## Point defects in crystals that contain selenium, calculated maximum atomic spin moment and maximum gap near the Fermi level

Below are maximum atomic spin moment and maximum gap near the Fermi level of 6 point defects in crystals that contain selenium. All values were calculated in the unnamed code with PBE+D3(BJ).

| crystal | crystal structure | defect | max. spin moment of an atom (μB) | max. gap near the Fermi level (eV) |
|---|---|---|---|---|
| Bi2SeO5 | Aem2 | Zn-doped, cell of 32 atoms | 0.13 | 2.8 |
| Al2SeS | P-6m2 | As-doped, cell of 72 atoms | 0.14 | 0.9 |
| Al4Se3S | P3m1 | 25% As | 0.14 | 0.7 |
| SiSeS | Pban | Br-doped, cell of 48 atoms | 0.22 | 0.7 |
| ZrSn2SeS5 | P3m1 | 2.86% As | 0.25 | 0.3 |
| SnSeS | P3m1 | N-doped, cell of 36 atoms | 0.58 | 0.3 |

The maximum atomic spin moment ranges from 0.13 μB for Zn-doped Bi2SeO5 to 0.58 μB for N-doped SnSeS. Where the maximum gap near the Fermi level is larger, the maximum atomic spin moment is mostly smaller.